Below are 6 crystals of three elements. Their minimum direct gaps come from PBE calculations carried out in GPAW. A relaxation with PBEsol preceded these calculations and fixed the structures. Unlike the other columns, the mean atomic mass comes directly from the formula, not from the calculations.

```
crystal,structure,minimum direct gap (eV),mean atomic mass (u)
ZrSiO4,I-4m2,3.53,30.55
BSbO4,I4_1/amd,1.69,32.76
Ge2SiN4,Cc,2.76,32.77
LiNbS3,R-3,1.10,39.21
NbNO,I4_1md,1.46,40.97
Al2InAs3,I-4m2,1.07,65.59
```

ZrSiO4 has the largest minimum direct gap in the table, 3.53 eV, and Al2InAs3 the smallest, 1.07 eV. The mean atomic mass and the minimum direct gap tend to move in opposite directions: a higher mean atomic mass usually means a smaller minimum direct gap. The tendency does not hold for Ge2SiN4 and BSbO4. Although Ge2SiN4 has the higher mean atomic mass, 32.77 u compared with 32.76 u, its minimum direct gap of 2.76 eV is larger than the 1.69 eV of BSbO4.